### Mean nearest-neighbour distance and density across crystals of space group R-3m

Below are calculated mean nearest-neighbour distance and density for 10 crystals of space group R-3m. Method: SevenNet-l3i5, program: SevenNet. No calculation is behind the mean atomic mass. It is read off the formula.

| crystal | mean nearest-neighbour distance (Å) | mean atomic mass (u) | density (g/cm³) |
|---|---|---|---|
| CuAuO2 | 1.92 | 73.1 | 8.375 |
| NaFeO2 | 2.16 | 27.7 | 4.183 |
| MgZn4Cd3O8 | 2.21 | 46.9 | 6.799 |
| Ta4MoC5 | 2.23 | 88.0 | 13.174 |
| LuSiO | 2.28 | 73.0 | 7.574 |
| GeSnS2 | 2.80 | 63.9 | 4.680 |
| LiAu4 | 2.83 | 159.0 | 15.142 |
| Pb4SeS3 | 3.02 | 125.5 | 7.484 |
| Y4MgScFe2 | 3.08 | 67.1 | 4.735 |
| Sr4CdHgGe2 | 3.38 | 101.1 | 5.511 |

The highest density belongs to LiAu4 (15.142 g/cm³), the lowest to NaFeO2 (4.183 g/cm³). There is a rough trend. A higher mean atomic mass usually comes with a higher density.

Sr4CdHgGe2 and LuSiO go against this. Sr4CdHgGe2 has the higher mean atomic mass of the two (101.1 u against 73.0 u), yet its density is lower: 5.511 g/cm³ against 7.574 g/cm³. Density is mean atomic mass over volume per atom. For Sr4CdHgGe2 the atoms are heavier than for LuSiO, but the volume per atom is larger too, 30.46 Å³ against 16.01 Å³, and by enough to make Sr4CdHgGe2 the less dense of the two.